## Shear modulus and Poisson's ratio for a set of crystals of space group C222

The table lists the shear modulus and Poisson's ratio of 6 crystals of space group C222, calculated with PBEsol in Quantum ESPRESSO 7.5.

| crystal | shear modulus (GPa) | Poisson's ratio |
|---|---|---|
| Zr3HfO8 | 41 | 0.3982 |
| Al4GaInP6 | 44 | 0.2743 |
| Sc2TaNbO8 | 49 | 0.3726 |
| HfSi2GeO8 | 70 | 0.3497 |
| B6SbAsP4 | 137 | 0.1504 |
| Ti2TaSi6 | 141 | 0.1743 |

Of the crystals in the table, Zr3HfO8 has the highest Poisson's ratio (0.3982) and B6SbAsP4 has the lowest Poisson's ratio (0.1504). There is a general trend in the table. When the shear modulus is higher, the Poisson's ratio is in most cases lower. An exception can be seen in Sc2TaNbO8 and Al4GaInP6. With a shear modulus of 49 GPa against 44 GPa, Sc2TaNbO8 has the higher shear modulus, and still its Poisson's ratio is higher: 0.3726 against 0.2743 for Al4GaInP6. A mean Poisson's ratio of 0.3735 is found for the 3 crystals that contain oxygen, against 0.1997 for the remaining ones.